### Sheets that contain zirconium: electron affinity, band gap and ionisation energy

The electron affinity, band gap and ionisation energy shown here were calculated for 18 sheets that contain zirconium with GPAW at the HSE06@PBE level. The geometries come from a prior relaxation with PBEsol.

```
crystal       electron affinity (eV)  band gap (eV)  ionisation energy (eV)
ZrCl2                           2.46            1.5                   4.005
Zr3Cl2F4                        2.36            1.9                   4.298
ZrF2                            2.08            2.3                   4.423
ZrIN                            3.82            1.7                   5.527
ZrPt3Se8                        4.56            1.2                   5.755
Zr3HfSe6S2                      4.80            1.3                   6.059
ZrHf2Se4S2                      4.67            1.4                   6.074
Zr2Hf2Se5S3                     4.73            1.4                   6.138
ZrPtSn2Se4S4                    5.22            1.1                   6.287
ZrSn2Se6                        5.18            1.2                   6.341
ZrHf2Se2S4                      4.72            1.6                   6.350
Zr2SeS3                         4.85            1.7                   6.503
ZrHfSeS3                        4.85            1.7                   6.541
ZrHf2SeS5                       4.75            1.8                   6.546
Zr2Se3S                         5.17            1.6                   6.806
ZrBrN                           4.04            2.9                   6.889
ZrSn2S6                         5.27            1.9                   7.178
ZrMo2O8                         4.89            5.1                   9.990
```

For most crystals, the higher the ionisation energy, the larger the electron affinity. ZrBrN and ZrPtSn2Se4S4 go against this. ZrBrN has the higher ionisation energy (6.889 eV against 6.287 eV), yet its electron affinity, 4.04 eV, is smaller than that of ZrPtSn2Se4S4, 5.22 eV. The tendency likewise fails for ZrHf2SeS5 and ZrSn2Se6. With 6.546 eV against 6.341 eV, ZrHf2SeS5 has the higher ionisation energy, while its electron affinity (4.75 eV) is smaller than that of ZrSn2Se6 (5.18 eV). The ionisation energy ranges from 4.005 eV for ZrCl2 to 9.990 eV for ZrMo2O8.